This table holds the calculated formation energy, mean nearest-neighbour distance and effective electron mass of 14 crystals of space group Cm. The calculations were done in VASP at the PBEsol level.

\begin{tabular}{lrrr}
\hline
crystal & formation energy (eV/atom) & mean nearest-neighbour distance (Å) & electron mass (mₑ) \\
\hline
AlIn4AsP4 & -0.2606 & 2.484 & 0.064 \\
Zn5CdTe2S4 & -0.6046 & 2.388 & 0.118 \\
Al4SbAs3 & -0.3305 & 2.481 & 0.121 \\
Li2HgSiTeSe3 & -0.6331 & 2.419 & 0.151 \\
YGa5N6 & -0.6994 & 1.962 & 0.175 \\
Zn3Al3As2PS3 & -0.6474 & 2.341 & 0.176 \\
Zn3In2GeO8 & -1.6103 & 1.953 & 0.185 \\
YSc4GaN6 & -1.6666 & 2.183 & 0.221 \\
Mg3Pb3Se2S4 & -0.9105 & 2.710 & 0.289 \\
Ga2SiGeO7 & -2.1075 & 1.733 & 0.319 \\
Be5HgTe6 & -0.2863 & 2.454 & 0.338 \\
LuY3Si6N8O6 & -2.2140 & 1.793 & 0.590 \\
Sc4AsN3 & -1.4871 & 2.153 & 0.833 \\
Sc2AlBiO6 & -2.7878 & 2.019 & 1.060 \\
\hline
\end{tabular}

The effective electron mass is largest for Sc2AlBiO6 (1.060 mₑ) and smallest for AlIn4AsP4 (0.064 mₑ). The formation energy and the effective electron mass tend to move in opposite directions: where the formation energy is higher, the effective electron mass is usually smaller. This does not hold for Be5HgTe6 and YGa5N6. The formation energy of Be5HgTe6 is higher (-0.2863 eV/atom against -0.6994 eV/atom), but its effective electron mass of 0.338 mₑ is larger than the 0.175 mₑ of YGa5N6.